**Table of density of states near the Fermi level, density and mean nearest-neighbour distance for crystals that contain silicon**

I have now computed density of states near the Fermi level, density and mean nearest-neighbour distance for 14 crystals that contain silicon with PBEsol, running GPAW, and the results are collected in the following table.

\begin{tabular}{lrrr}
\hline
crystal & DOS within 0.2 eV of the Fermi level (states/eV per atom) & density (g/cm³) & mean nearest-neighbour distance (Å) \\
\hline
SiGePb (C2/m) & 0.127 & 6.36 & 2.4993 \\
Ta2MoSi5Ge (Cm) & 0.239 & 8.64 & 2.6435 \\
Co2PdSi6 (P-3m1) & 0.251 & 5.33 & 2.2962 \\
Ni3PdSi4 (Amm2) & 0.275 & 6.79 & 2.3474 \\
Cd3Ni4Si3 (Pm) & 0.281 & 7.56 & 2.3977 \\
InAu4Si (C2) & 0.308 & 14.18 & 2.5395 \\
Ag4SiGeSb4 (Amm2) & 0.341 & 7.33 & 2.6432 \\
RuSiO4 (Cmmm) & 0.392 & 5.86 & 1.8157 \\
IrRuSi4 (R-3m) & 0.404 & 7.48 & 2.4566 \\
TiTaSi2 (P-6m2) & 0.417 & 7.80 & 2.6507 \\
Pd2Si (P6\_3/mmc) & 0.465 & 9.59 & 2.5276 \\
ZrTiCo2Si4 (Pm) & 0.511 & 5.75 & 2.4029 \\
ZrTiCo4Si4 (C2/m) & 0.539 & 6.28 & 2.3276 \\
LaCo2Si (R-3m) & 0.879 & 7.01 & 2.4557 \\
\hline
\end{tabular}

On the whole, a higher density is mostly found in the crystals whose mean nearest-neighbour distance is larger. The trend fails for SiGePb and Cd3Ni4Si3. SiGePb leads in mean nearest-neighbour distance, 2.4993 Å to 2.3977 Å, and yet its density of 6.36 g/cm³ is lower than the 7.56 g/cm³ of Cd3Ni4Si3. Although InAu4Si (2.5395 Å) and Pd2Si (2.5276 Å) are nearly equal in mean nearest-neighbour distance, they differ clearly in density, with 14.18 g/cm³ and 9.59 g/cm³ respectively. TiTaSi2 comes out with the largest mean nearest-neighbour distance in the table, 2.6507 Å, while the smallest mean nearest-neighbour distance, 1.8157 Å, belongs to RuSiO4.